The density of states near the Fermi level, mean nearest-neighbour distance and work function of films that contain aluminium from calculation

Using VASP and PBEsol, we determined the density of states near the Fermi level, mean nearest-neighbour distance and work function of 6 films that contain aluminium. The table summarizes these results.

```json
[
  {"crystal": "Zr3Ta5Al2N5(100)", "crystal structure": "–", "film": "8 Å, Al at the surface", "DOS within 0.2 eV of the Fermi level (states/eV per atom)": 0.51, "mean nearest-neighbour distance (Å)": 2.089, "work function (eV)": 4.324},
  {"crystal": "AlIn3Pt2(010)", "crystal structure": "Cmmm", "film": "6.3 Å", "DOS within 0.2 eV of the Fermi level (states/eV per atom)": 0.50, "mean nearest-neighbour distance (Å)": 2.605, "work function (eV)": 4.533},
  {"crystal": "MgAl4(001)", "crystal structure": "C2/m", "film": "12.5 Å", "DOS within 0.2 eV of the Fermi level (states/eV per atom)": 0.41, "mean nearest-neighbour distance (Å)": 2.849, "work function (eV)": 4.352},
  {"crystal": "Mg2Al3CdCu2(001)", "crystal structure": "–", "film": "14 Å, Cd at the surface", "DOS within 0.2 eV of the Fermi level (states/eV per atom)": 0.40, "mean nearest-neighbour distance (Å)": 2.558, "work function (eV)": 4.085},
  {"crystal": "Al2Ag3(0001)", "crystal structure": "–", "film": "12 Å, Al at the surface", "DOS within 0.2 eV of the Fermi level (states/eV per atom)": 0.33, "mean nearest-neighbour distance (Å)": 2.816, "work function (eV)": 4.248},
  {"crystal": "Al2Cu3(001)", "crystal structure": "–", "film": "10 Å, Al at the surface", "DOS within 0.2 eV of the Fermi level (states/eV per atom)": 0.32, "mean nearest-neighbour distance (Å)": 2.449, "work function (eV)": 4.482}
]
```

The extremes of the density of states near the Fermi level were 0.51 states/eV per atom for Zr3Ta5Al2N5(100) and 0.32 states/eV per atom for Al2Cu3(001). Within this set of crystals, the mean nearest-neighbour distance showed no clear dependence on the density of states near the Fermi level.